Calculated ionisation energy, minimum direct gap and electron affinity for sheets that contain oxygen

For 10 sheets that contain oxygen, we calculated the ionisation energy, minimum direct gap and electron affinity with HSE06, using VASP. The results are collected in the following table. The structures used here come from an earlier relaxation with PBE+D3(BJ).

```
crystal	form	ionisation energy (eV)	minimum direct gap (eV)	electron affinity (eV)
TaVO5	single layer	9.7	3.7	6.3
InClO	single layer	8.7	4.4	4.6
CuAuO4F2	2 layers	8.1	2.0	6.0
Hg2SiO4	2 layers	7.8	4.5	3.6
ZrP2H2O6	2 layers	7.7	6.1	1.6
Si3As2O9	2 layers	7.6	6.7	1.0
SbBrO	2 layers	7.3	3.1	4.9
LaIO	2 layers	7.1	4.7	2.5
WMoO4	3 layers	6.9	2.3	5.4
Hg6Si2O7	2 layers	6.5	2.9	3.7
```

Si3As2O9 has the largest minimum direct gap of all entries (6.7 eV), while CuAuO4F2 has the smallest (2.0 eV). On the whole, a larger electron affinity tends to come with a smaller minimum direct gap. This does not hold for TaVO5 and WMoO4. The electron affinity of TaVO5 is larger (6.3 eV against 5.4 eV), but its minimum direct gap of 3.7 eV is larger than the 2.3 eV of WMoO4.